The table below lists 9 crystals of space group P2_1/m that contain sulfur with their mean nearest-neighbour distance and lattice parameter b. All values were calculated with PET-OMAD-S in UPET.

| crystal | mean nearest-neighbour distance (Å) | b (Å) |
|---|---|---|
| BaCSNCl | 1.991 | 4.58 |
| NbMoS3 | 2.414 | 3.22 |
| ZrTiS4 | 2.467 | 3.61 |
| Mo2SbS2 | 2.445 | 3.16 |
| In6S7 | 2.601 | 3.88 |
| Pt2TeS | 2.388 | 3.79 |
| AgBi2S3Cl | 2.687 | 3.98 |
| ZrHfS4 | 2.547 | 3.71 |
| InBiS2 | 2.638 | 3.87 |

Of all crystals here, Mo2SbS2 comes out with the smallest lattice parameter b, 3.16 Å. At the other end is BaCSNCl, with 4.58 Å. There is no clear connection between the lattice parameter b and the mean nearest-neighbour distance of these crystals.